Densities across crystals that contain copper

Below are densities of 15 crystals that contain copper. None of the values is measured. They were computed in MACE with MACE-MPA-0. The mean atomic mass is not a calculated result. It follows from the formula.

```
crystal             mean atomic mass (u)  density (g/cm³)
CuAuPtSn (F-43m)                  143.58            13.93
CoCuPt (I4mm)                     105.85            13.40
LiCuIr2O6 (R3)                     55.09             8.91
CoCu3 (Cu3Au type)                 62.39             8.84
ZnCu (R-3m)                        64.46             8.18
Al2CuRh (P2/m)                     55.10             6.63
Al5CuAg4 (P-6m2)                   62.99             6.46
CdCuAgSnSe4 (I-4)                  89.80             5.49
Cs2CuAuO2 (C2/m)                   93.06             5.31
ScInCu2O4 (P2/m)                   43.86             5.29
Al3GaCu4O8 (P-3m1)                 33.30             5.23
TiCu3O4 (P2/m)                     37.81             5.22
Ba2NaCu2AgO4 (P-1)                 59.66             5.22
Li4Cu2GeSb (P-4m2)                 43.66             4.97
TiAl3Cu (P3m1)                     38.47             3.89
```

The density and the mean atomic mass tend to rise together. Crystals with a higher density mostly have a higher mean atomic mass. The trend fails for LiCuIr2O6 and Cs2CuAuO2. By density, LiCuIr2O6 is ahead: 8.91 g/cm³ against 5.31 g/cm³. By mean atomic mass, the result is lower for LiCuIr2O6: 55.09 u against 93.06 u. Cs2CuAuO2 is the less dense crystal. Its mean atomic mass is higher than that of LiCuIr2O6. The cause is volume. Cs2CuAuO2 has 29.09 Å³ per atom, LiCuIr2O6 only 10.27 Å³. Density follows from mean atomic mass over volume per atom. No crystal here exceeds CuAuPtSn in density, at 13.93 g/cm³. None falls below TiAl3Cu, at 3.89 g/cm³. Cs2CuAuO2 and Al3GaCu4O8 match closely in density (5.31 g/cm³, 5.23 g/cm³). They part clearly in mean atomic mass (93.06 u, 33.30 u).